# Crystals of space group C2/m: densities of states near the Fermi level

The densities of states near the Fermi level of 10 crystals of space group C2/m were calculated with r2SCAN in the unnamed code and are tabulated below. The crystal structures were relaxed beforehand with PBEsol. Mean atomic masses derive from the formulas, not from the calculations.

| crystal | DOS within 0.2 eV of the Fermi level (states/eV per atom) | mean atomic mass (u) |
|---|---|---|
| TaV2WC4 | 0.417 | 64 |
| PdPt4 | 1.721 | 177 |
| TaNbAl6 | 0.121 | 54 |
| Hf2V2CN3 | 0.478 | 64 |
| ZrW3N4 | 0.439 | 87 |
| TaNbV2C4 | 0.403 | 53 |
| ZrMo3N4 | 0.482 | 54 |
| TaV2CrC4 | 0.316 | 48 |
| TaV2MoC4 | 0.429 | 53 |
| CoGe | 0.502 | 66 |

Crystals with a higher density of states near the Fermi level generally have a higher mean atomic mass. TaNbV2C4 departs from this: its density of states near the Fermi level is higher than that of TaNbAl6 (0.403 states/eV per atom against 0.121 states/eV per atom), yet its mean atomic mass is lower (53 u against 54 u). In the series TaV2CrC4 0.316 states/eV per atom, TaV2MoC4 0.429 states/eV per atom, TaV2WC4 0.417 states/eV per atom, where one element moves down a group of the periodic table, the density of states near the Fermi level does not change in one direction throughout. Calculations of this kind do not show whether all of these crystals can be made, and some exist only on paper.